The table lists the calculated change in volume per atom and distance to the site's neighbours of 7 point defects in crystals that contain carbon, obtained with r2SCAN+rVV10 in the unnamed code.

| crystal | crystal structure | defect | change in volume (%) | mean distance to neighbours (Å) |
|---|---|---|---|---|
| SiC | P6_3mc | 3.12% In | 1.550 | 2.12 |
| Y2CN2O2 | P6_3/mmc | Si-doped, cell of 42 atoms | 1.787 | 1.57 |
| C | R-3m | 1.92% S | 3.131 | 1.72 |
| HfTa4C5 | R-3m | 5% N | -0.132 | 2.30 |
| YC2 | I4/mmm | Si-doped, cell of 24 atoms | 2.459 | 1.73 |
| SiC2N4 | Pn-3m | Ga-doped, cell of 56 atoms | -4.652 | 1.68 |
| Cr23C6 | Fm-3m | Mn-doped, cell of 29 atoms | -0.347 | 2.05 |

The distance to the site's neighbours ranges from 1.57 Å for Si-doped Y2CN2O2 to 2.30 Å for HfTa4C5 with 5% N. In this set, the distance to the site's neighbours does not follow the change in volume per atom in any clear way.